**Table of longitudinal speed of sound, transverse speed of sound, density and Poisson's ratio for crystals of space group P2**

This table holds calculated longitudinal speed of sound, transverse speed of sound, density and Poisson's ratio for 8 crystals of space group P2. The method is MACE-MPA-0, the program MACE.

| crystal | longitudinal speed of sound (km/s) | transverse speed of sound (km/s) | density (g/cm³) | Poisson's ratio |
|---|---|---|---|---|
| ScNb2InO8 | 6.654 | 3.3 | 5.31 | 0.333 |
| Zr3HfO8 | 6.246 | 3.3 | 6.25 | 0.313 |
| MgTiTa2O8 | 6.115 | 3.3 | 6.84 | 0.295 |
| MgHfTa2O8 | 5.609 | 3.0 | 8.05 | 0.304 |
| HfTiMo2O8 | 5.834 | 2.4 | 5.64 | 0.396 |
| HfTaNbSi6 | 7.028 | 4.0 | 7.60 | 0.257 |
| MgZrTa2O8 | 5.895 | 3.1 | 6.95 | 0.315 |
| Li2ZnSi2O6 | 7.323 | 3.8 | 2.70 | 0.316 |

Crystals with a higher density mostly have a lower Poisson's ratio. Compare HfTiMo2O8 with Li2ZnSi2O6: density 5.64 g/cm³ against 2.70 g/cm³, Poisson's ratio 0.396 against 0.316. The density of HfTiMo2O8 is higher, and still its Poisson's ratio is higher. For the 4 crystals that contain tantalum, the mean density is 7.36 g/cm³. For the rest it is 4.97 g/cm³.